Band gap, formation energy, mean nearest-neighbour distance and effective electron mass calculated for crystals of four elements

For each of 16 crystals of four elements, the following table gives the band gap, formation energy, mean nearest-neighbour distance and effective electron mass as calculated with r2SCAN in VASP 6.6.1.

```
crystal,structure,band gap (eV),formation energy (eV/atom),mean nearest-neighbour distance (Å),electron mass (mₑ)
Cd6TeSeS4,P3m1,0.30,-0.72,2.5802,0.12
Al4Cu4Se7S,Imm2,1.25,-0.77,2.3640,0.18
Li2HgSiSe4,I-42m,1.60,-0.85,2.3933,0.19
GaInB2N4,Pm,1.05,-0.50,1.6203,0.28
Ba4SnPb3S8,P1,1.70,-1.54,2.8027,0.38
Ge2SnS5O,P1,2.04,-0.55,2.0953,0.47
Zr2SiGeO8,C2/m,1.87,-2.91,1.8705,0.47
YScGa4N6,Cm,3.09,-1.04,1.9873,0.48
ZrSiGe2O6,Amm2,2.98,-2.32,1.8076,0.48
AgSiBO4,I-4,3.02,-2.25,1.6259,0.50
Sr2ZrHfO6,P4/mmm,4.02,-3.66,2.2281,0.52
YGaCu2O4,Imm2,1.51,-2.00,1.8987,0.64
BaZr2PbO6,Cm,3.93,-3.20,2.1652,0.67
ZrGe3Sn2O9,Cmmm,1.99,-1.58,2.0281,0.69
CaLaScO4,I4mm,2.86,-3.03,2.0290,0.71
Ca2ZnMoO6,I4/m,2.49,-2.59,2.0249,2.08
```

The smallest band gap is found for Cd6TeSeS4 (0.30 eV), the largest band gap for Sr2ZrHfO6 (4.02 eV). In most cases, a larger band gap goes together with a lower formation energy.

Compared with Zr2SiGeO8, YScGa4N6 has a larger band gap (3.09 eV vs. 1.87 eV) and still a higher formation energy (-1.04 eV/atom vs. -2.91 eV/atom), contrary to the trend. Splitting the table into the 3 crystals that contain selenium and the rest gives mean values of band gap of 1.05 eV and 2.50 eV, respectively.